Computed density and volume per atom in crystals that contain sulfur

We calculated the density and volume per atom of 16 crystals that contain sulfur with PBE in the unnamed code and give the results in the table. Unlike the other columns, the mean atomic mass comes from the formula, not from the calculations.

```
crystal    structure  mean atomic mass (u)  density (g/cm³)  volume per atom (Å³)
Rb5Na2S       P6/mmm                 63.17            2.004                  52.3
MgGa2S5       P6/mmm                 40.51            2.081                  32.3
SnPb3S4         Cmmm                108.57            6.775                  26.6
GaSi2S2        P-6m2                 38.00            2.404                  26.3
Cd2S5             C2                 55.02            3.534                  25.9
Zr2SeS2       P4/mmm                 65.11            4.568                  23.7
Na2PS         P6/mmm                 27.25            1.989                  22.8
NbMo2S6        P-6m2                 53.02            3.871                  22.7
HgS          WC type                116.33            8.653                  22.3
Cd2S3          P-3m1                 64.20            4.996                  21.3
Zr2S            Immm                 71.50            5.960                  19.9
V3MoS8          R-3m                 42.10            3.515                  19.9
Zn2S           P-4m2                 54.27            4.721                  19.1
MoS      zinc blende                 64.00            5.603                  19.0
GeS3      Cu3Au type                 42.20            3.975                  17.6
Be2S           P-6m2                 16.69            2.037                  13.6
```

The density ranges from 1.989 g/cm³ for Na2PS up to 8.653 g/cm³ for HgS. Sorting by mean atomic mass roughly sorts by density as well, in the same direction.

This does not hold for Rb5Na2S against V3MoS8. With 63.17 u its mean atomic mass is higher than the 42.10 u of V3MoS8, but its density is lower: 2.004 g/cm³ compared with 3.515 g/cm³. Although Rb5Na2S has heavier atoms than V3MoS8, it is the less dense crystal. Each atom in Rb5Na2S occupies 52.3 Å³, while in V3MoS8 it occupies 19.9 Å³. With density equal to mean atomic mass divided by volume per atom, that accounts for the result. For Rb5Na2S the mean atomic mass is 63.17 u and the density 2.004 g/cm³. For MoS the mean atomic mass is about the same, 64.00 u, but the density is 5.603 g/cm³.